**Calculated minimum direct gap, effective hole mass, density and mean nearest-neighbour distance for crystals that contain antimony**

Here you will find 17 crystals that contain antimony together with their minimum direct gap, effective hole mass, density and mean nearest-neighbour distance. Every value comes from an r2SCAN calculation run in VASP.

```json
[
  {"crystal": "Sb2O3", "structure": "Fdd2", "minimum direct gap (eV)": 3.5, "hole mass (mₑ)": 1.1, "density (g/cm³)": 4.37, "mean nearest-neighbour distance (Å)": 1.958},
  {"crystal": "Al4SbAs3", "structure": "P3m1", "minimum direct gap (eV)": 1.0, "hole mass (mₑ)": 0.3, "density (g/cm³)": 3.86, "mean nearest-neighbour distance (Å)": 2.486},
  {"crystal": "Bi5Sb3S12", "structure": "Pm", "minimum direct gap (eV)": 1.6, "hole mass (mₑ)": 2.3, "density (g/cm³)": 5.75, "mean nearest-neighbour distance (Å)": 2.590},
  {"crystal": "Al5Sb3As2", "structure": "R3m", "minimum direct gap (eV)": 0.8, "hole mass (mₑ)": 0.2, "density (g/cm³)": 4.03, "mean nearest-neighbour distance (Å)": 2.547},
  {"crystal": "AlB2SbP2", "structure": "P3m1", "minimum direct gap (eV)": 0.8, "hole mass (mₑ)": 0.3, "density (g/cm³)": 3.82, "mean nearest-neighbour distance (Å)": 2.129},
  {"crystal": "Ga4CdSb4S", "structure": "R3m", "minimum direct gap (eV)": 0.4, "hole mass (mₑ)": 0.1, "density (g/cm³)": 5.36, "mean nearest-neighbour distance (Å)": 2.578},
  {"crystal": "Al3B3SbP2N3", "structure": "P31m", "minimum direct gap (eV)": 0.9, "hole mass (mₑ)": 0.4, "density (g/cm³)": 3.80, "mean nearest-neighbour distance (Å)": 1.801},
  {"crystal": "AlGa2SbAs2", "structure": "Imm2", "minimum direct gap (eV)": 0.8, "hole mass (mₑ)": 0.1, "density (g/cm³)": 4.88, "mean nearest-neighbour distance (Å)": 2.503},
  {"crystal": "AlIn4Sb5", "structure": "I-4m2", "minimum direct gap (eV)": 0.4, "hole mass (mₑ)": 0.1, "density (g/cm³)": 5.35, "mean nearest-neighbour distance (Å)": 2.794},
  {"crystal": "Zn2Ge2SbAsP2", "structure": "P1", "minimum direct gap (eV)": 0.8, "hole mass (mₑ)": 0.1, "density (g/cm³)": 4.94, "mean nearest-neighbour distance (Å)": 2.395},
  {"crystal": "Na6SbAsO8", "structure": "P23", "minimum direct gap (eV)": 3.3, "hole mass (mₑ)": 4.1, "density (g/cm³)": 3.35, "mean nearest-neighbour distance (Å)": 1.990},
  {"crystal": "Na3SbO4", "structure": "P-43n", "minimum direct gap (eV)": 3.0, "hole mass (mₑ)": 3.2, "density (g/cm³)": 3.56, "mean nearest-neighbour distance (Å)": 2.056},
  {"crystal": "AlIn2SbP2", "structure": "I-4m2", "minimum direct gap (eV)": 0.8, "hole mass (mₑ)": 0.2, "density (g/cm³)": 4.59, "mean nearest-neighbour distance (Å)": 2.535},
  {"crystal": "Al3GaSb2AsP", "structure": "Pm", "minimum direct gap (eV)": 1.1, "hole mass (mₑ)": 0.3, "density (g/cm³)": 4.11, "mean nearest-neighbour distance (Å)": 2.473},
  {"crystal": "Al2InSb3", "structure": "Imm2", "minimum direct gap (eV)": 1.3, "hole mass (mₑ)": 0.2, "density (g/cm³)": 4.73, "mean nearest-neighbour distance (Å)": 2.697},
  {"crystal": "AlGa3Sb4", "structure": "Pmm2", "minimum direct gap (eV)": 0.7, "hole mass (mₑ)": 0.1, "density (g/cm³)": 5.17, "mean nearest-neighbour distance (Å)": 2.659},
  {"crystal": "AlSb", "structure": "zinc blende", "minimum direct gap (eV)": 2.0, "hole mass (mₑ)": 0.2, "density (g/cm³)": 4.18, "mean nearest-neighbour distance (Å)": 2.678}
]
```

The 3 crystals that contain oxygen have a mean minimum direct gap of 3.3 eV. The others average 1.0 eV. There is a general trend in the table for the minimum direct gap to be larger where the effective hole mass is larger. The trend does not hold for Al3B3SbP2N3 and AlSb. Al3B3SbP2N3 has a larger effective hole mass than AlSb (0.4 mₑ and 0.2 mₑ). Its minimum direct gap of 0.9 eV is still smaller than the 2.0 eV of AlSb.